## Crystals of space group Cm: band gaps

This table gathers calculated band gaps for 12 crystals of space group Cm. The calculations were done in VASP 6.6.1 with G0W0@PBE. The geometries were not relaxed in this step, but earlier with PBE. Note for the mean atomic mass: it comes from the formula alone, not from the calculations.

| crystal | band gap (eV) | mean atomic mass (u) |
|---|---|---|
| Al2InSbAs2 | 1.27 | 73.4 |
| GeSnSe2 | 0.24 | 87.3 |
| Na2Bi2TeS3 | 1.71 | 86.0 |
| GeSnS2 | 0.31 | 63.9 |
| HfIn2GeO7 | 3.84 | 53.9 |
| AlGa2InP4 | 1.98 | 50.6 |
| Sc2AlGaN4 | 2.15 | 30.3 |
| Na2LiC3N3O3 | 7.63 | 14.9 |
| Al2Ga4SbAs2P3 | 1.28 | 58.1 |
| GeSnTe2 | 0.61 | 111.6 |
| Al2B3N5 | 3.90 | 15.6 |
| AlGa2SbAs2 | 1.07 | 73.0 |

On the whole, the band gap goes down as the mean atomic mass goes up: where the mean atomic mass is higher, the band gap tends to be smaller. The tendency does not hold everywhere. Compare Na2Bi2TeS3 and GeSnS2: the mean atomic mass is 86.0 u for Na2Bi2TeS3 and 63.9 u for GeSnS2, while the band gap is 1.71 eV for Na2Bi2TeS3 and 0.31 eV for GeSnS2, so the band gap of Na2Bi2TeS3 is larger. The series GeSnS2 0.31 eV, GeSnSe2 0.24 eV, GeSnTe2 0.61 eV swaps one element for the next one down its group, and the band gap goes up at some steps and down at others.